**Entropy at 298 K and minimum optical phonon frequency of crystals of space group P-6m2**

For 9 crystals of space group P-6m2, the entropy at 298 K and minimum optical phonon frequency were calculated with PET-OMAD-S in UPET and collected in the table below.

```
crystal  entropy at 298 K (J/(K·mol of atoms))  min. optical phonon at Γ (cm⁻¹)
TiNbC2                                    15.1                           248.06
NbVN2                                     13.6                           243.18
ZrTiN2                                    16.3                           200.34
NiRu3                                     28.0                           130.33
Ta2MoN3                                   18.7                           113.80
Al3Ni                                     25.8                           111.30
NiCu3                                     30.5                            80.05
BaPdAs                                    45.0                            71.79
Al2CuAg                                   35.1                            60.87
```

A higher entropy at 298 K tended to go with a lower minimum optical phonon frequency in this table. TiNbC2 and NbVN2 did not fit this. The entropy at 298 K of TiNbC2 was higher (15.1 J/(K·mol of atoms) against 13.6 J/(K·mol of atoms)), but its minimum optical phonon frequency, 248.06 cm⁻¹, was higher than the 243.18 cm⁻¹ of NbVN2. The entropy at 298 K was highest for BaPdAs and lowest for NbVN2, with values of 45.0 J/(K·mol of atoms) and 13.6 J/(K·mol of atoms). Averaged over the 3 crystals that contain nitrogen, the entropy at 298 K was 16.2 J/(K·mol of atoms). For the remaining crystals the mean was 29.9 J/(K·mol of atoms).